## Table of lattice parameter b and lattice parameter c for crystals of space group Cmmm that contain nitrogen

For each of 6 crystals of space group Cmmm that contain nitrogen, the lattice parameter b and lattice parameter c were calculated with WC using SIESTA 5.4.2 and are given in the table below.

| crystal | b (Å) | c (Å) |
|---|---|---|
| ZrNb7N8 | 17.732 | 3.1255 |
| ZrNb5N6 | 13.296 | 4.4381 |
| TiNb5N6 | 13.123 | 4.3852 |
| TiNb7N8 | 17.568 | 3.0907 |
| HfNb5N6 | 13.297 | 4.4277 |
| HfNb7N8 | 17.743 | 3.1175 |

ZrNb5N6 has the largest lattice parameter c in the table, 4.4381 Å, and TiNb7N8 the smallest, 3.0907 Å. As a rule, the lattice parameter c is smaller for the crystals whose lattice parameter b is larger. The tendency does not hold for ZrNb7N8 and TiNb7N8. Although ZrNb7N8 has the larger lattice parameter b, 17.732 Å against 17.568 Å, its lattice parameter c of 3.1255 Å is larger than the 3.0907 Å of TiNb7N8.